Collected here are 12 films with (110) faces together with their mean nearest-neighbour distance, surface energy and work function, as calculated in GPAW 26.7.0 with PBE.

| crystal | crystal structure | film | mean nearest-neighbour distance (Å) | surface energy (J/m²) | work function (eV) |
|---|---|---|---|---|---|
| Sn(110) | I4/mmm | 10.3 Å | 3.203 | 0.3 | 4.09 |
| In(110) | fcc | 6.8 Å | 3.267 | 0.4 | 3.94 |
| Pd2SiGe(110) | P4/mmm | 6.5 Å | 2.579 | 0.6 | 4.62 |
| NaScPd2(110) | P4/mmm | 9.1 Å | 2.792 | 0.8 | 3.29 |
| ScAg(110) | CsCl type | 12.2 Å | 2.909 | 1.1 | 3.61 |
| MnInNi2(110) | Heusler | 6.4 Å | 2.540 | 1.3 | 4.53 |
| Ti2ZnSi(110) | Pmmm | 4.5 Å | 2.638 | 1.6 | 4.49 |
| Al2Ru(110) | I4/mmm | 8.9 Å | 2.571 | 1.7 | 4.42 |
| WSiGe(110) | I4mm | 9.3 Å | 2.561 | 1.9 | 4.39 |
| W2Si3Ge(110) | P4mm | 4.6 Å | 2.560 | 2.0 | 4.61 |
| Nb(110) | bcc | 9.4 Å | 2.766 | 2.1 | 4.51 |
| Fe3Co(110) | Fm-3m | 6.0 Å | 2.442 | 2.4 | 4.79 |

The work function and the mean nearest-neighbour distance largely run against each other: a larger work function usually comes with a smaller mean nearest-neighbour distance. Nb(110) and WSiGe(110) provide a counterexample. The work function of Nb(110) is larger (4.51 eV against 4.39 eV), but the mean nearest-neighbour distance of Nb(110) is larger (2.766 Å against 2.561 Å). At 4.79 eV, the work function of Fe3Co(110) is the largest in the table. At the other end stands NaScPd2(110), whose work function of 3.29 eV is the smallest.